We calculated the maximum atomic spin moment, formation energy and volume per atom of 12 crystals of space group Fddd with PBE+U in VASP 6.6.1. The results are collected in the table. Unlike the other columns, the mean atomic mass requires no calculation beyond the formula.

| crystal | mean atomic mass (u) | max. spin moment of an atom (μB) | formation energy (eV/atom) | volume per atom (Å³) |
|---|---|---|---|---|
| V2HgPt2O8 | 63.13 | 0.0 | −1.522 | 14.50 |
| CdNi2S2O10 | 30.26 | 1.8 | −1.519 | 11.27 |
| Li4Cr2O5 | 19.25 | 2.9 | −2.196 | 10.12 |
| BaMn2As2O10 | 37.14 | 3.7 | −1.921 | 13.36 |
| Fe2HgN2O8 | 36.02 | 3.7 | −0.629 | 11.47 |
| Na4Mn2O5 | 25.62 | 3.8 | −1.891 | 12.60 |
| NaFePtO3 | 53.65 | 4.2 | −1.096 | 11.84 |
| Mn2CO4 | 26.55 | 4.6 | −1.849 | 10.13 |
| EuOs2B2 | 110.81 | 6.6 | −0.208 | 15.42 |
| EuOs2Si2 | 117.72 | 6.7 | −0.514 | 19.54 |
| EuCu2P4 | 57.56 | 6.7 | −0.467 | 18.31 |
| BaGdAl3Au | 95.42 | 7.0 | −0.406 | 25.36 |

The formation energy ranges from −2.196 eV/atom for Li4Cr2O5 to −0.208 eV/atom for EuOs2B2. Crystals with a higher formation energy mostly have a higher mean atomic mass as well. Fe2HgN2O8 and V2HgPt2O8 run against this tendency. The formation energy is −0.629 eV/atom for Fe2HgN2O8 and −1.522 eV/atom for V2HgPt2O8, but the mean atomic mass of Fe2HgN2O8, 36.02 u, is lower than that of V2HgPt2O8, 63.13 u. The same holds for CdNi2S2O10 relative to BaMn2As2O10: the formation energy is higher for CdNi2S2O10 (−1.519 eV/atom vs. −1.921 eV/atom), whereas the mean atomic mass is lower (30.26 u vs. 37.14 u).